**Table of effective hole mass, shear modulus, transverse speed of sound and longitudinal speed of sound for crystals of four elements**

All values of effective hole mass, shear modulus, transverse speed of sound and longitudinal speed of sound in this table come from PW91 calculations performed with SIESTA on 6 crystals of four elements.

| crystal | hole mass (mₑ) | shear modulus (GPa) | transverse speed of sound (km/s) | longitudinal speed of sound (km/s) |
|---|---|---|---|---|
| LiZnAlF6 (P312) | 2.34 | 41.2 | 3.3 | 6.113 |
| Li2TiWO6 (R3) | 1.86 | 45.7 | 3.0 | 5.331 |
| AlGaAg2Te4 (I-4) | 0.17 | 16.4 | 1.8 | 3.560 |
| Li2TaNbO6 (R3) | 2.06 | 44.2 | 2.8 | 5.123 |
| Mg3TeSeS (P3m1) | 0.48 | 15.7 | 2.3 | 4.566 |
| Ti2Pt2SiGe (P-4m2) | 0.71 | 62.3 | 2.6 | 5.219 |

At the upper end of the range of transverse speed of sound lies LiZnAlF6 with 3.3 km/s, and at the lower end AlGaAg2Te4 with 1.8 km/s. Moving to entries with a larger effective hole mass, one usually finds that the transverse speed of sound is higher as well. Compared with Li2TiWO6, Li2TaNbO6 has a larger effective hole mass (2.06 mₑ vs. 1.86 mₑ) and still a lower transverse speed of sound (2.8 km/s vs. 3.0 km/s), contrary to the trend. On average, crystals that contain lithium (3 of them) show a transverse speed of sound of 3.0 km/s, and the others one of 2.2 km/s.